### Table of minimum direct gaps for crystals that contain aluminium

Here we list minimum direct gaps for 9 crystals that contain aluminium. The calculations used G0W0@PBE and were run in VASP 6.6.1. Before these calculations, all structures had been relaxed with PBEsol. The column for mean atomic mass is taken from the formula. No calculation was needed for it.

| crystal | structure | mean atomic mass (u) | minimum direct gap (eV) |
|---|---|---|---|
| AlIn2Sb3 | P3m1 | 103.65 | 0.699 |
| Al2In2SeS3 | Pm | 57.34 | 2.576 |
| YAlInN3 | P2_1 | 45.45 | 3.227 |
| Al3As2P | I-4m2 | 43.63 | 2.497 |
| Ga3AlN4 | P3m1 | 36.52 | 3.611 |
| YAl2GaN4 | P-42m | 33.58 | 3.714 |
| ScAlN2 | R-3m | 24.99 | 3.850 |
| AlN | P6_3/mmc | 20.49 | 4.953 |
| AlBN2 | P-4m2 | 16.45 | 4.518 |

AlN has the largest minimum direct gap in the table, 4.953 eV. AlIn2Sb3 has the smallest minimum direct gap, 0.699 eV. In most cases, the minimum direct gap is smaller where the mean atomic mass is higher. This is a tendency, not a rule. Compare Al2In2SeS3 and Al3As2P. Al2In2SeS3 has the higher mean atomic mass, 57.34 u against 43.63 u. But its minimum direct gap is larger, 2.576 eV against 2.497 eV. The 6 crystals that contain nitrogen have a mean minimum direct gap of 3.979 eV. The others have a mean of 1.924 eV.